## Density of states near the Fermi level and defect formation energy of point defects in crystals that contain selenium

Each row is one of 15 point defects in crystals that contain selenium, with its calculated density of states near the Fermi level and defect formation energy. The method was PBEsol, and the program was Quantum ESPRESSO 7.5.

```
crystal     crystal structure                                     defect  DOS within 0.4 eV of the Fermi level (states/eV per atom)  defect formation energy (eV)
CuSe2                    Pnnm        Se-on-Cu antisite, cell of 24 atoms                                                      0.415                           1.1
NiSe                      R3m               Se vacancy, cell of 29 atoms                                                      0.589                           2.2
PdTeSe                   P3m1          Pd interstitial, cell of 28 atoms                                                      0.465                           0.5
TaInSe2                 P-6m2        Ta-on-Se antisite, cell of 36 atoms                                                      0.384                           4.4
NiSbSe4                  P2/m        Sb-on-Ni antisite, cell of 24 atoms                                                      0.490                           0.8
TiWBSe                  P-6m2               Ti vacancy, cell of 31 atoms                                                      0.364                           4.2
AlGa2InSe6                 R3          Ga interstitial, cell of 31 atoms                                                      0.133                          -0.2
Cu6SeS5                  P3m1  S vacancy (site 2 of 5), cell of 35 atoms                                                      0.374                           1.8
Nb5Se4                   I4/m          Nb interstitial, cell of 28 atoms                                                      0.566                           4.1
ScSe                NiAs type               Se vacancy, cell of 35 atoms                                                      0.724                           1.1
TiSe                NiAs type               Se vacancy, cell of 35 atoms                                                      0.734                           1.7
Zr2SeC                   R-3m           N interstitial, cell of 29 atoms                                                      0.311                           0.5
CuRh2Se4               spinel          Se interstitial, cell of 29 atoms                                                      0.417                           2.1
PtTeSe                 P2_1/m        Se-on-Pt antisite, cell of 24 atoms                                                      0.345                           1.3
PdSbSe                  P2_13        Pd-on-Se antisite, cell of 24 atoms                                                      0.427                           1.3
```

No clear link between density of states near the Fermi level and defect formation energy appears here. The highest density of states near the Fermi level belongs to the Se vacancy in TiSe (0.734 states/eV per atom), and the lowest density of states near the Fermi level to the Ga interstitial in AlGa2InSe6 (0.133 states/eV per atom).

The defects are neutral. Their energies are for atoms exchanged with the pure elements.